### Computed volume per atom, formation energy and density for crystals of space group P3m1

The table lists the volume per atom, formation energy and density of 8 crystals of space group P3m1, calculated with PBEsol in VASP 6.6.1.

| crystal | volume per atom (Å³) | formation energy (eV/atom) | density (g/cm³) |
|---|---|---|---|
| K10Au2As3P | 33.1 | −0.4086 | 3.260 |
| Sr4Al3InSn4 | 28.4 | −0.4935 | 4.982 |
| SrMgCuSb2 | 26.8 | −0.4486 | 5.183 |
| Cd5HgSe4S2 | 27.2 | −0.5094 | 5.813 |
| Y3Sc2InSb6 | 27.2 | −0.8574 | 6.124 |
| Cd2Hg2TeSe3 | 30.1 | −0.3353 | 6.841 |
| HfTi4VN6 | 9.5 | −1.8087 | 7.348 |
| Ni6Pt2Si3Ge | 12.0 | −0.4959 | 10.386 |

In general, the density was lower where the volume per atom was larger. Against this, Cd2Hg2TeSe3 had a larger volume per atom than SrMgCuSb2 (30.1 Å³ and 26.8 Å³), while its density was higher (6.841 g/cm³ and 5.183 g/cm³).

Despite a larger volume per atom, Cd2Hg2TeSe3 exceeded SrMgCuSb2 in density. The heavier average atom of Cd2Hg2TeSe3, 124 u against 84 u, explained this, as density is the mean atomic mass over the volume per atom. Ni6Pt2Si3Ge had the highest density, at 10.386 g/cm³, and K10Au2As3P the lowest, at 3.260 g/cm³.